Data set of formation energy, volume per atom and density for crystals that contain barium

For 15 crystals that contain barium, the table reports the formation energy, volume per atom and density. These are calculated values: SevenNet was used with SevenNet-l3i5 throughout. Unlike the other columns, the mean atomic mass was not calculated but taken from the formula of each crystal.

| crystal | structure | formation energy (eV/atom) | volume per atom (Å³) | density (g/cm³) | mean atomic mass (u) |
|---|---|---|---|---|---|
| BaSrZrHfO6 | Cm | -3.3023 | 14.645 | 6.697 | 59.07 |
| Ba2HfTiO6 | Amm2 | -3.2363 | 14.274 | 6.945 | 59.70 |
| BaSr3Nb2Al2O12 | I4mm | -2.8760 | 12.723 | 5.429 | 41.60 |
| BaSrHfSnO6 | P4/n | -2.8011 | 14.325 | 7.165 | 61.81 |
| BaSrSnO4 | Cmc2_1 | -2.3476 | 16.302 | 5.932 | 58.24 |
| Ba3SrSn2O8 | Cm | -2.3436 | 16.727 | 6.134 | 61.79 |
| BaSr3Sn4O12 | Pmm2 | -2.1987 | 14.029 | 6.315 | 53.35 |
| Ba3SrSn4O12 | Im-3m | -2.1806 | 14.487 | 6.685 | 58.32 |
| Ba2SO | Cc | -2.1760 | 29.791 | 4.497 | 80.68 |
| BaGeH2O4 | I-42d | -1.8222 | 13.230 | 4.330 | 34.50 |
| BaCNClO | P2_1/m | -1.6204 | 20.268 | 3.520 | 42.96 |
| BaSeO4 | F-43m | -1.5046 | 18.881 | 4.109 | 46.72 |
| BaSrNCl | R3m | -1.4048 | 25.950 | 4.390 | 68.60 |
| Ba2CoNiSe4 | P4mm | -1.1237 | 24.706 | 5.950 | 88.52 |
| Ba2AlAs | Amm2 | -0.6465 | 34.782 | 4.494 | 94.14 |

The formation energy ranges from -3.3023 eV/atom for BaSrZrHfO6 to -0.6465 eV/atom for Ba2AlAs. There is a tendency, with some exceptions, for the formation energy to be lower in crystals where the density is higher. Not every pair follows the trend. Ba3SrSn4O12, whose density is higher than that of BaSr3Nb2Al2O12 (6.685 g/cm³ versus 5.429 g/cm³), has a formation energy of -2.1806 eV/atom, which is higher than the -2.8760 eV/atom found for BaSr3Nb2Al2O12. The same kind of exception appears for Ba2CoNiSe4 and BaGeH2O4. Although Ba2CoNiSe4 has the higher density, with 5.950 g/cm³ against 4.330 g/cm³, the formation energy of Ba2CoNiSe4 is higher, at -1.1237 eV/atom compared with -1.8222 eV/atom for BaGeH2O4. Ba2SO and Ba2AlAs are a useful pair to compare. Their density is nearly equal, 4.497 g/cm³ and 4.494 g/cm³, while the formation energy differs clearly, -2.1760 eV/atom and -0.6465 eV/atom. If the table is split into the 12 crystals that contain oxygen and the rest, the mean formation energy is -2.3674 eV/atom for the first group and -1.0583 eV/atom for the second. The calculations say nothing about whether all of these crystals can be made, and a few of them exist only on paper.